## Calculated electron affinity, minimum direct gap and ionisation energy of films with (110) faces

For 13 films with (110) faces I computed electron affinity, minimum direct gap and ionisation energy at the LDA level in SIESTA. The table gives the values. I took the crystal structures from a previous relaxation with PBEsol.

```
crystal,crystal structure,film,electron affinity (eV),minimum direct gap (eV),ionisation energy (eV)
CsKSiF6(110),F-43m,12.1 Å,1.216,6.78,7.99
MgF2(110),rutile,16.4 Å,3.355,5.72,9.05
HfTiO4(110),I4_1/amd,4.8 Å,4.576,3.12,7.69
BeTe(110),zinc blende,11.9 Å,3.771,2.57,5.49
MgV2O6(110),C2/m,6.5 Å,5.211,2.49,7.70
Mg3ClF5(110),–,"10 Å, Cl at the surface",4.055,2.47,6.52
In2AsP(110),I-42d,8.4 Å,4.019,1.13,5.15
Cs2Ga2Br3Cl3(110),Fmm2,15.0 Å,4.639,1.13,5.58
Mg3BrF5(110),–,"10 Å, Br at the surface",4.120,0.86,4.98
InSb(110),zinc blende,6.9 Å,4.527,0.79,4.69
ScN(110),rock salt,9.5 Å,2.976,0.68,3.28
GeSnTe2(110),P4/mmm,6.1 Å,3.809,0.47,4.15
TlCuSe2(110),I-42d,8.3 Å,4.855,0.25,5.11
```

Of all the crystals, CsKSiF6(110) has the largest minimum direct gap, at 6.78 eV, and TlCuSe2(110) has the smallest, at 0.25 eV. On the whole, a larger minimum direct gap goes with a higher ionisation energy in this table.

BeTe(110) and Mg3ClF5(110) are an exception. BeTe(110) has the larger minimum direct gap (2.57 eV against 2.47 eV). Yet its ionisation energy is lower, at 5.49 eV against 6.52 eV. Likewise, InSb(110) does not follow the tendency when compared with TlCuSe2(110). With 0.79 eV it has the larger minimum direct gap (against 0.25 eV for TlCuSe2(110)), while its ionisation energy is lower than that of TlCuSe2(110), at 4.69 eV versus 5.11 eV.